# Crystals with the rock-salt structure: transverse speed of sound, elastic constant C44 and longitudinal speed of sound

The table lists the transverse speed of sound, elastic constant C44 and longitudinal speed of sound of 8 crystals with the rock-salt structure. All values were calculated with LDA in VASP 6.6.1.

| crystal | transverse speed of sound (km/s) | C44 (GPa) | longitudinal speed of sound (km/s) |
|---|---|---|---|
| NbGe | 2.8 | 25.5 | 5.56 |
| MgO | 6.1 | 151.2 | 9.82 |
| TiAs | 3.4 | 43.5 | 6.12 |
| SnS | 2.5 | 19.0 | 4.57 |
| ZrGe | 2.8 | 26.2 | 5.33 |
| MgS | 4.6 | 56.8 | 7.64 |
| KF | 2.8 | 13.3 | 5.10 |
| CaSe | 3.0 | 28.4 | 5.15 |

In most cases, a higher elastic constant C44 goes with a higher longitudinal speed of sound. There may be exceptions. The trend does not hold for CaSe and NbGe. CaSe has an elastic constant C44 of 28.4 GPa and NbGe one of 25.5 GPa. Still, the longitudinal speed of sound of CaSe is lower: 5.15 km/s against 5.56 km/s. The longitudinal speed of sound is highest for MgO, at 9.82 km/s. It is lowest for SnS, at 4.57 km/s.